For 16 crystals that contain gallium, we calculated the volume per atom and formation energy with PET-OMAD-S, running UPET 0.3.1. Here is what came out. We did not calculate the mean atomic mass. It is simply worked out from the formula.

| crystal | structure | mean atomic mass (u) | volume per atom (Å³) | formation energy (eV/atom) |
|---|---|---|---|---|
| Al7Ga | R-3m | 32.32 | 16.28 | 0.0051 |
| NaGaSi | P4/nmm | 40.27 | 20.72 | −0.0366 |
| AlGa2Bi2N5 | I-4m2 | 65.44 | 14.28 | −0.0439 |
| GaIn4Sb3As2 | Cm | 104.41 | 30.69 | −0.1259 |
| GaInSbAs | I-4m2 | 95.31 | 28.39 | −0.1381 |
| Ga4Sb3P | P-43m | 84.39 | 26.17 | −0.1555 |
| GaIn5As6 | P3m1 | 91.11 | 27.37 | −0.1989 |
| GaB2AsN2 | P3m1 | 32.38 | 10.29 | −0.2714 |
| Al3Ga3Sb2As2P2 | Pm | 62.12 | 23.79 | −0.2738 |
| Li2Ga2HgAs | P3m1 | 71.47 | 18.79 | −0.2893 |
| Al3Ga3Sb2As3P | Cm | 65.78 | 24.11 | −0.2926 |
| ScNbGa2 | Pmm2 | 69.33 | 17.73 | −0.3055 |
| AlGa3P4 | Cm | 45.01 | 20.21 | −0.4362 |
| GaPd | P2_13 | 88.07 | 14.51 | −0.6978 |
| YGa2 | P6/mmm | 76.12 | 20.18 | −0.7139 |
| Sc2Al3GaN6 | Cm | 27.05 | 9.55 | −1.3295 |

Of the crystals in the table, GaIn4Sb3As2 has the largest volume per atom, at 30.69 Å³, and Sc2Al3GaN6 the smallest, at 9.55 Å³. Where the volume per atom is larger, the mean atomic mass is usually higher too.

Al3Ga3Sb2As2P2 and GaPd go against this. The volume per atom of Al3Ga3Sb2As2P2 is larger (23.79 Å³ versus 14.51 Å³), but its mean atomic mass, 62.12 u, is lower than the 88.07 u of GaPd. The volume per atom barely separates AlGa3P4 from YGa2, at 20.21 Å³ and 20.18 Å³, while the mean atomic mass does, at 45.01 u and 76.12 u. If we take only the 3 crystals that contain nitrogen, their mean volume per atom is 11.37 Å³, while the rest of the table averages 22.23 Å³.